The following table collects calculated change in volume per atom and substitution energy for 11 point defects in crystals that contain manganese. We obtain them with PET-OMat-S in UPET 0.3.1.

| crystal | crystal structure | defect | change in volume (%) | substitution energy (eV) |
|---|---|---|---|---|
| Mn3Cd2Te5 | R3m | Se-doped, cell of 30 atoms | -1.5 | -0.4 |
| MnNi3 | Cu3Au type | Mo-doped, cell of 32 atoms | 0.8 | 0.1 |
| Mn3Al10 | P6_3/mmc | Re-doped, cell of 26 atoms | 1.9 | 0.2 |
| MnCo2Si | Heusler | Ga-doped, cell of 32 atoms | 0.7 | 0.6 |
| MnS | R-3m | Cu-doped, cell of 28 atoms | -0.1 | 0.7 |
| Mg3MnNi2 | Fd-3m | Cr-doped, cell of 24 atoms | 0.2 | 0.7 |
| MnAlFe2 | Heusler | Mo-doped, cell of 32 atoms | 2.2 | 0.9 |
| LaMn2Si2 | I4/mmm | Ga-doped, cell of 25 atoms | 1.0 | 0.9 |
| MnNiP | P-62m | S-doped, cell of 27 atoms | 1.0 | 1.0 |
| MnCoTe | half-Heusler | Zn-doped, cell of 24 atoms | 4.1 | 1.7 |
| MnB2 | P6/mmm | Al-doped, cell of 24 atoms | 5.6 | 3.2 |

In most cases, a crystal with a higher substitution energy also shows a larger change in volume per atom. Cu-doped MnS runs against this tendency: its substitution energy is higher than that of Mo-doped MnNi3 (0.7 eV against 0.1 eV), yet its change in volume per atom is smaller (-0.1 % against 0.8 %). Another exception comes from Cr-doped Mg3MnNi2 and Re-doped Mn3Al10. The substitution energy of Cr-doped Mg3MnNi2 is higher (0.7 eV versus 0.2 eV), yet Cr-doped Mg3MnNi2 has a smaller change in volume per atom than Re-doped Mn3Al10, with 0.2 % compared with 1.9 %. Of all entries, Al-doped MnB2 has the largest change in volume per atom, at 5.6 %, and Se-doped Mn3Cd2Te5 the smallest change in volume per atom, at -1.5 %. Neutral defects are considered throughout, and the energies use the pure elements as the reservoir for exchanged atoms.